Calculated ionisation energy, electron affinity and maximum atomic spin moment are given below for 6 films with (100) faces. All values were obtained with PBEsol using the unnamed code.

| crystal | crystal structure | film | ionisation energy (eV) | electron affinity (eV) | max. spin moment of an atom (μB) |
|---|---|---|---|---|---|
| MgFeF4(100) | Cmmm | 6.7 Å | 5.54 | 5.38 | 3.316 |
| CeYAg2Se4(100) | C2/m | 12.3 Å | 3.82 | 3.78 | 0.913 |
| Sr2Fe2Se2OF2(100) | I4/mmm | 4.0 Å | 4.29 | 4.21 | 3.194 |
| V2CuO6(100) | P-1 | 3.5 Å | 6.45 | 5.99 | 0.545 |
| Li2VAlO4(100) | – | 10 Å, V at the surface | 2.50 | 2.42 | 1.387 |
| CsErSe4(100) | P4/nbm | 6.1 Å | 4.68 | 4.53 | 2.643 |

No clear trend links the ionisation energy to the maximum atomic spin moment among these crystals. The largest maximum atomic spin moment here belongs to MgFeF4(100) (3.316 μB), and the smallest to V2CuO6(100) (0.545 μB).